Using SIESTA 5.4.2 with optB88-vdW, we calculated the formation energy, mean nearest-neighbour distance and density of states near the Fermi level of 6 crystals of three elements. Here are the numbers. The mean atomic mass column is derived from the formula alone and is not part of the computed results.

| crystal | formation energy (eV/atom) | mean nearest-neighbour distance (Å) | mean atomic mass (u) | DOS within 0.2 eV of the Fermi level (states/eV per atom) |
|---|---|---|---|---|
| RbHgBr3 (cubic perovskite) | -1.4164 | 3.023 | 105.15 | 0.163 |
| SrTaO3 (cubic perovskite) | -3.3813 | 2.193 | 63.31 | 0.233 |
| GeSeS (P2/m) | -0.2915 | 2.534 | 61.22 | 0.165 |
| SiSnP2 (I-42d) | 0.0114 | 2.445 | 52.19 | 0.057 |
| Ga2CO (P3m1) | -0.5596 | 2.001 | 41.86 | 0.136 |
| Al4AsN3 (Cm) | -1.1275 | 1.995 | 28.11 | 0.054 |

On the whole, the density of states near the Fermi level goes up with the mean atomic mass: where the mean atomic mass is higher, the density of states near the Fermi level is mostly higher too. For RbHgBr3 against SrTaO3 it works the other way: the higher mean atomic mass belongs to RbHgBr3 (105.15 u against 63.31 u), but the density of states near the Fermi level of RbHgBr3 is lower (0.163 states/eV per atom against 0.233 states/eV per atom).